This entry lists 12 crystals of space group Fd-3m that contain oxygen together with their band gap and mean nearest-neighbour distance, which I obtained from PBEsol calculations in VASP.

```
crystal   band gap (eV)  mean nearest-neighbour distance (Å)
Zn2Re2O7          0.000                               1.9899
La2Zr2O7          3.862                               2.1593
RbRe2O6           0.000                               2.0633
La2Hf2O7          4.315                               2.1416
NaTaO3            2.747                               2.1086
Ir2Pb2O7          0.185                               2.0535
La2Ti2O7          2.869                               2.0546
Lu2Ti2O7          2.519                               1.9986
Ru3O4             0.000                               2.0112
Hf2Sb2O7          2.156                               2.1196
Fe3O4             0.000                               1.9123
Y2Ti2O7           2.832                               2.0136
```

Where the band gap is larger, the mean nearest-neighbour distance tends to be larger too, with some exceptions. Compare Lu2Ti2O7 with RbRe2O6: the first has the larger band gap (2.519 eV against 0.000 eV) and still the smaller mean nearest-neighbour distance (1.9986 Å against 2.0633 Å). The largest mean nearest-neighbour distance here belongs to La2Zr2O7, at 2.1593 Å. At the other end is Fe3O4, with 1.9123 Å.